## Films that contain indium: mean nearest-neighbour distance and surface energy

Below are mean nearest-neighbour distance and surface energy for 19 films that contain indium. Every value is a calculated result. The calculations used PET-OMat-S and were run in UPET 0.3.1.

| crystal | crystal structure | film | mean nearest-neighbour distance (Å) | surface energy (J/m²) |
|---|---|---|---|---|
| Al2InSb3(100) | Imm2 | 4.4 Å | 2.682 | 0.39 |
| GaIn2AsN2(010) | Imm2 | 3.7 Å | 2.089 | 0.48 |
| Sc3InN4(110) | P4/mmm | 6.8 Å | 2.217 | 1.00 |
| Al2In3SbAs4(010) | Cm | 4.3 Å | 2.537 | 0.41 |
| Al2GaIn2Sb5(100) | Imm2 | 9.1 Å | 2.723 | 0.43 |
| InBi(110) | zinc blende | 19.4 Å | 2.962 | 0.24 |
| InBiTe2(11-20) | R-3m | 6.7 Å | 3.116 | 0.34 |
| AlInAsP(11-20) | R3m | 16.3 Å | 2.467 | 0.48 |
| Al3In2SbAs4(11-20) | R3m | 8.5 Å | 2.523 | 0.50 |
| CuInS2(110) | I-42d | 5.8 Å | 2.302 | 0.40 |
| GaIn4P5(100) | Imm2 | 6.1 Å | 2.487 | 0.63 |
| In2TeC(11-20) | R3m | 4.0 Å | 2.309 | 0.35 |
| GaIn2As3(100) | I-4m2 | 4.2 Å | 2.543 | 0.38 |
| YScInN3(010) | Imm2 | 9.4 Å | 2.276 | 0.84 |
| Y2ScInN4(100) | I4/mmm | 4.8 Å | 2.234 | 0.80 |
| In3Ni2(0001) | P-3m1 | 10.6 Å | 2.654 | 0.94 |
| AgInTe2(11-20) | R3m | 9.3 Å | 2.770 | 0.17 |
| AlIn4P5(11-20) | R3m | 8.3 Å | 2.493 | 0.59 |
| In2O3(100) | Pbcn | 8.0 Å | 2.116 | 0.98 |

The highest surface energy in the table is that of Sc3InN4(110), 1.00 J/m². The lowest is that of AgInTe2(11-20), 0.17 J/m². In this table, a larger mean nearest-neighbour distance tends to go with a lower surface energy. The tendency has exceptions. In3Ni2(0001) and CuInS2(110) are an example of an exception. Although the mean nearest-neighbour distance of In3Ni2(0001) is larger, at 2.654 Å against 2.302 Å, its surface energy is higher, at 0.94 J/m² against 0.40 J/m². Al2InSb3(100) and In3Ni2(0001) stand close together in mean nearest-neighbour distance, at 2.682 Å and 2.654 Å. In surface energy they are clearly apart, at 0.39 J/m² and 0.94 J/m².